# Calculated densities of states near the Fermi level of crystals that contain tantalum

Calculations with BEEF-vdW in VASP were carried out for 11 crystals that contain tantalum, and the resulting densities of states near the Fermi level are tabulated below. Prior to these calculations, each crystal structure was relaxed with r2SCAN. The mean atomic mass is not a result of the calculations but follows directly from the chemical formula.

| crystal | structure | mean atomic mass (u) | DOS within 0.2 eV of the Fermi level (states/eV per atom) |
|---|---|---|---|
| TiTa2Si2 | P4/mbm | 93.19 | 0.29 |
| TiTa4Mo5 | P4/mmm | 125.14 | 0.91 |
| Ta6Nb | C2/m | 168.37 | 1.37 |
| TaNb4Mo5 | P4/mmm | 103.23 | 0.67 |
| TaMoO4 | Cmmm | 56.82 | 0.61 |
| TiTaCN | R3m | 63.71 | 0.35 |
| Ta2NbWSi4 | Pmm2 | 93.87 | 0.48 |
| Zr2TaSiC4 | P3m1 | 54.94 | 0.40 |
| Ta2AlC | P6_3/mmc | 100.22 | 0.33 |
| TaRu | Imma | 141.01 | 0.65 |
| Ta5W4Mo | P4/mmm | 173.61 | 0.72 |

If the crystals are compared pairwise, the one with the higher density of states near the Fermi level mostly also has the higher mean atomic mass. If TaMoO4 is compared with Ta2AlC, the tendency is seen to be reversed. The density of states near the Fermi level of TaMoO4 (0.61 states/eV per atom) is higher than that of Ta2AlC (0.33 states/eV per atom), whereas its mean atomic mass (56.82 u) is lower than that of Ta2AlC (100.22 u). The density of states near the Fermi level ranges from 0.29 states/eV per atom for TiTa2Si2 to 1.37 states/eV per atom for Ta6Nb. The 3 crystals that contain carbon have a mean density of states near the Fermi level of 0.36 states/eV per atom, whereas the mean for the others is 0.71 states/eV per atom.